# Band gap and volume per atom of crystals of space group I-42m

The following values of the band gap and volume per atom refer to 8 crystals of space group I-42m and were obtained from PBE calculations performed with CP2K. Unlike the other columns, the mean atomic mass is obtained from the formula alone and not from the calculations. Calculations with PBE typically yield band gaps below the measured ones.

| crystal | mean atomic mass (u) | band gap (eV) | volume per atom (Å³) |
|---|---|---|---|
| Zr3HfO8 | 48.35 | 4.119 | 11.414 |
| La2CrO6 | 47.31 | 2.352 | 16.193 |
| La2WO6 | 61.96 | 4.172 | 16.992 |
| Hf3TiS8 | 69.98 | 0.691 | 20.290 |
| Cu2ZnSnS4 | 54.93 | 0.000 | 20.673 |
| Zr3HfS8 | 59.05 | 0.948 | 21.010 |
| ZrZnCu2Se4 | 74.95 | 0.724 | 23.996 |
| Zr3HfSe8 | 90.33 | 0.533 | 24.533 |

- The mean atomic mass and the volume per atom tend to increase together: where the mean atomic mass is higher, the volume per atom is mostly larger too.
- One departure from this pattern concerns La2WO6 and Cu2ZnSnS4. The mean atomic mass of La2WO6 is higher (61.96 u against 54.93 u), while its volume per atom is smaller (16.992 Å³ against 20.673 Å³).
- A further exception is Hf3TiS8, whose mean atomic mass is higher than that of Zr3HfS8 (69.98 u against 59.05 u), yet whose volume per atom, at 20.290 Å³, is smaller than the 21.010 Å³ found for Zr3HfS8.
- In the series Zr3HfO8 11.414 Å³, Zr3HfS8 21.010 Å³, Zr3HfSe8 24.533 Å³, in which one element is replaced by the next member of its group, the volume per atom increases at every step.
- Of all entries, the volume per atom is largest for Zr3HfSe8 and smallest for Zr3HfO8, the values being 24.533 Å³ and 11.414 Å³ respectively.
- A mean volume per atom of 14.866 Å³ is found for the 3 entries that contain oxygen, compared with 22.100 Å³ for the rest of the table.